# Crystals of space group F-43m that contain oxygen and their elastic constant C12 and transverse speed of sound

The table below lists the elastic constant C12 and transverse speed of sound of 6 crystals of space group F-43m that contain oxygen, as calculated with r2SCAN in the unnamed plane-wave code.

```
crystal    C12 (GPa)  transverse speed of sound (km/s)
Mg4SiGeO8     116.51                               5.4
SiGeO4        124.68                               4.2
ZrSiO4        101.22                               3.1
CsLiCrO4       33.27                               2.1
CsLiMoO4       31.42                               2.0
CsLiWO4        31.41                               1.8
```

In general, a higher elastic constant C12 goes together with a higher transverse speed of sound. Compare SiGeO4 with Mg4SiGeO8. The elastic constant C12 is higher for SiGeO4 (124.68 GPa, against 116.51 GPa), while the transverse speed of sound of SiGeO4 is lower (4.2 km/s, against 5.4 km/s). The 3 crystals that contain silicon have a mean transverse speed of sound of 4.2 km/s, while the others have one of 2.0 km/s. Along CsLiCrO4 2.1 km/s, CsLiMoO4 2.0 km/s, CsLiWO4 1.8 km/s, where one element descends its group, the transverse speed of sound falls steadily. Of the crystals listed, Mg4SiGeO8 has the highest transverse speed of sound, 5.4 km/s, and CsLiWO4 the lowest, 1.8 km/s.